### Computed effective electron mass and minimum direct gap of crystals that contain strontium

Below you will find effective electron mass and minimum direct gap of 9 crystals that contain strontium. The numbers come from PBEsol calculations run in SIESTA. Before these calculations, the structures were relaxed with a different method, PBE. Unlike the other columns, mean atomic mass follows from the chemical formula alone. As usual with this kind of calculation, it is not clear that every crystal here can be made. Some exist only on paper.

| crystal | structure | mean atomic mass (u) | electron mass (mₑ) | minimum direct gap (eV) |
|---|---|---|---|---|
| Na2SrSnO4 | P-6m2 | 40 | 0.438 | 1.07 |
| Sr3Ti2SnO9 | P4/mmm | 41 | 0.610 | 2.20 |
| Sr2ZrSnO6 | Pmm2 | 48 | 0.301 | 2.50 |
| SrLiLaSn3O9 | P3m1 | 49 | 0.177 | 0.69 |
| BaSrZr2O6 | P4/mmm | 50 | 0.488 | 3.38 |
| Sr2HfSnO6 | I4/m | 57 | 0.363 | 3.75 |
| SrCaHf2O6 | Pmm2 | 58 | 0.625 | 3.93 |
| SrCaHf2O6 | I-42m | 58 | 0.796 | 4.08 |
| SrAl4PbTe8 | P422 | 102 | 0.270 | 1.70 |

The effective electron mass is largest for SrCaHf2O6 (I-42m), at 0.796 mₑ, and smallest for SrLiLaSn3O9, at 0.177 mₑ. Sorting by effective electron mass mostly sorts by minimum direct gap as well: crystals with a larger effective electron mass generally show a larger minimum direct gap. Sr3Ti2SnO9 goes against this: its effective electron mass is larger than that of Sr2HfSnO6 (0.610 mₑ against 0.363 mₑ), yet its minimum direct gap is smaller (2.20 eV against 3.75 eV). If we split the table, the 3 crystals that contain hafnium come to 0.595 mₑ on average for effective electron mass, and the remaining ones to 0.381 mₑ.